Computed Fermi velocity and density of states near the Fermi level: crystals of two elements

The table lists Fermi velocity and density of states near the Fermi level for 11 crystals of two elements, calculated with PBE+D3(BJ) in CP2K 2026.2. Atomic positions and cells were first relaxed with PBE. Mean atomic masses come from the formulas, not from the calculations.

| crystal | structure | mean atomic mass (u) | mean Fermi velocity (×10⁵ m/s) | DOS within 0.2 eV of the Fermi level (states/eV per atom) |
|---|---|---|---|---|
| MgB2 | P6/mmm | 15.3 | 8.30 | 0.233 |
| Si3C | P3m1 | 24.1 | 4.93 | 0.198 |
| InAg3 | Cu3Au type | 109.6 | 12.32 | 0.306 |
| BaSi2 | CdI2 type | 64.5 | 5.88 | 0.285 |
| InAs | rock salt | 94.9 | 8.12 | 0.599 |
| MgAg3 | Cu3Au type | 87.0 | 12.17 | 0.293 |
| BaGe | Cmcm | 105.0 | 3.91 | 0.326 |
| TlSe | P6_3/mmc | 141.7 | 5.40 | 0.542 |
| BaSi2 | I4/mmm | 64.5 | 8.70 | 0.379 |
| MgCd3 | Cu3Au type | 90.4 | 12.34 | 0.358 |
| BaSi2 | P6/mmm | 64.5 | 5.42 | 0.582 |

Fermi velocity ranges from 3.91 ×10⁵ m/s for BaGe to 12.34 ×10⁵ m/s for MgCd3. Between the mean atomic mass and the Fermi velocity of these crystals no clear connection appears. Mean Fermi velocity: 10.94 ×10⁵ m/s for the 3 crystals that contain magnesium, 6.83 ×10⁵ m/s for the rest.